Each row gives one of 13 crystals of space group P-43m that contain nitrogen. The columns hold the lattice parameter a, transverse speed of sound and bulk modulus, as calculated with PET-OMat-S in UPET 0.3.1.

| crystal | a (Å) | transverse speed of sound (km/s) | bulk modulus (GPa) |
|---|---|---|---|
| B4PN3 | 3.894 | 8.74 | 281.0 |
| B4P3N | 4.344 | 7.62 | 176.8 |
| ScAl3N4 | 4.530 | 5.06 | 170.4 |
| Mg4VN4 | 4.817 | 4.99 | 126.2 |
| InB3N4 | 4.027 | 4.81 | 254.0 |
| Mg4MoN4 | 4.870 | 4.68 | 129.4 |
| Al4P3N | 5.216 | 4.66 | 98.9 |
| Ga3AlN4 | 4.510 | 4.57 | 173.0 |
| Sc3AlN4 | 4.774 | 4.03 | 146.5 |
| Mg4MnN4 | 4.829 | 3.95 | 113.6 |
| Mg4OsN4 | 4.857 | 3.64 | 127.7 |
| AlIn3N4 | 4.881 | 3.39 | 134.7 |
| GaIn3N4 | 4.923 | 3.17 | 128.3 |

The highest transverse speed of sound here is 8.74 km/s, for B4PN3. The lowest is 3.17 km/s, for GaIn3N4. A higher transverse speed of sound usually goes with a smaller lattice parameter a here. This is a tendency, not a strict rule.

Al4P3N and Mg4OsN4 do not fit the tendency. The transverse speed of sound is 4.66 km/s for Al4P3N and 3.64 km/s for Mg4OsN4. The lattice parameter a is 5.216 Å for Al4P3N and 4.857 Å for Mg4OsN4, so the lattice parameter a of Al4P3N is larger. Mg4VN4 too goes against the tendency when set beside Ga3AlN4. It has the higher transverse speed of sound of the two, 4.99 km/s compared with 4.57 km/s for Ga3AlN4. Its lattice parameter a, 4.817 Å, is larger than the 4.510 Å found for Ga3AlN4. Split the table into the 3 crystals that contain boron and the rest. The mean transverse speed of sound is 7.06 km/s for the first group and 4.21 km/s for the second.